For 14 crystals that contain zinc, the minimum direct gaps were calculated with HSE06@PBE. The calculations were run in GPAW 26.7.0, and the results are collected in the table. Prior to these calculations, the structures were relaxed with r2SCAN. The mean atomic mass is derived from the formula of each crystal rather than calculated.

```
crystal	minimum direct gap (eV)	mean atomic mass (u)
Mg3ZnO4 (P4/mmm)	5.331	25.29
Hf4ZnCdO10 (Amm2)	5.307	65.73
ZnWO4 (P2/c)	4.748	52.20
MgZn4O5 (C2/m)	3.629	36.58
Mg3ZnS4 (C2/m)	3.031	33.32
Zn2SeS (P-4m2)	2.680	60.45
ZnRh2O4 (spinel)	2.650	47.89
MgZn5Se3S3 (P3m1)	2.642	57.02
Zn2Pb2SeS3 (P3m1)	1.912	90.04
Zn2CdTe3 (C222_1)	1.749	104.33
Zn5HgSe6 (Pm)	1.600	83.44
MgZnSe2 (R-3m)	1.522	61.91
ZnHgS2 (R3m)	1.344	82.52
Zn3Cd3TeS5 (P3m1)	1.013	68.44
```

- The largest minimum direct gap in the table is found for Mg3ZnO4 (5.331 eV), the smallest for Zn3Cd3TeS5 (1.013 eV).
- A tendency can be seen for the minimum direct gap to be smaller in crystals whose mean atomic mass is higher.
- Hf4ZnCdO10 and ZnRh2O4 go against this. Although the mean atomic mass of Hf4ZnCdO10 (65.73 u) is higher than that of ZnRh2O4 (47.89 u), a larger minimum direct gap is obtained for Hf4ZnCdO10: 5.307 eV against 2.650 eV.
- For Zn2CdTe3 and Zn3Cd3TeS5, too, the tendency does not hold. The mean atomic mass of Zn2CdTe3 is higher (104.33 u against 68.44 u), but a minimum direct gap of 1.749 eV is calculated for Zn2CdTe3, which is larger than the 1.013 eV obtained for Zn3Cd3TeS5.
- The 5 crystals that contain oxygen have a mean minimum direct gap of 4.333 eV, the others one of 1.944 eV.